Table: static permittivity, effective hole mass and Poisson's ratio of crystals that contain tin

Below are the static permittivity, effective hole mass and Poisson's ratio of 6 crystals that contain tin. None of these values is measured: each was calculated with r2SCAN, using the unnamed code.

```
crystal          static relative permittivity  hole mass (mₑ)  Poisson's ratio
Ge3SnSe8 (C2)                            9.41             0.5            0.241
MgSnO3 (R-3)                             9.95             1.8            0.275
Si4SnC5 (I-4m2)                         10.62             0.5            0.180
SiSnC2 (P3m1)                           11.38             0.5            0.208
ZnSnO3 (R3c)                            15.79             2.3            0.311
Zn2SiSnO6 (R3)                          17.18             2.4            0.293
```

If the crystals are compared in pairs, the one with the higher Poisson's ratio usually also has the larger effective hole mass. Compare ZnSnO3 with Zn2SiSnO6: ZnSnO3 has the higher Poisson's ratio (0.311 against 0.293) but the smaller effective hole mass (2.3 mₑ against 2.4 mₑ).